Crystals that contain hydrogen, minimum direct gap and effective hole mass

Here are calculated minimum direct gap and effective hole mass for 13 crystals that contain hydrogen. The calculations were done with r2SCAN in VASP 6.6.1. The mean atomic mass column comes from the chemical formula alone.

| crystal | structure | minimum direct gap (eV) | mean atomic mass (u) | hole mass (mₑ) |
|---|---|---|---|---|
| KBH4 | F-43m | 6.80 | 8.99 | 1.55 |
| GePbH2O4 | I-42d | 4.53 | 43.23 | 1.92 |
| RbHO | Cmcm | 3.87 | 34.16 | 2.01 |
| MgHCl | P6_3/mmc | 3.73 | 20.25 | 0.87 |
| Rb3SiH7 | P4/mbm | 3.55 | 26.50 | 1.11 |
| KLaMgH6 | P3m1 | 3.36 | 23.15 | 1.11 |
| CsBaH3 | cubic perovskite | 2.55 | 54.65 | 0.77 |
| LiTeH | Pmc2_1 | 2.51 | 45.18 | 0.64 |
| SnP2H5CI3 | Amm2 | 1.54 | 48.20 | 0.77 |
| GeP2H5CI3 | Amm2 | 1.49 | 44.36 | 0.82 |
| SrAlSnH | P3m1 | 1.49 | 58.58 | 0.19 |
| HgGeH2O4 | Pmc2_1 | 0.82 | 42.40 | 1.79 |
| LaHS | P4/nmm | 0.41 | 57.33 | 0.51 |

Minimum direct gap ranges from 0.41 eV for LaHS up to 6.80 eV for KBH4. Sorting by minimum direct gap puts the crystals roughly, but not exactly, in order of falling mean atomic mass. One case against the trend: for CsBaH3 the minimum direct gap is 2.55 eV and the mean atomic mass is 54.65 u, for HgGeH2O4 the minimum direct gap is 0.82 eV and the mean atomic mass is 42.40 u. The larger minimum direct gap here comes with the higher mean atomic mass.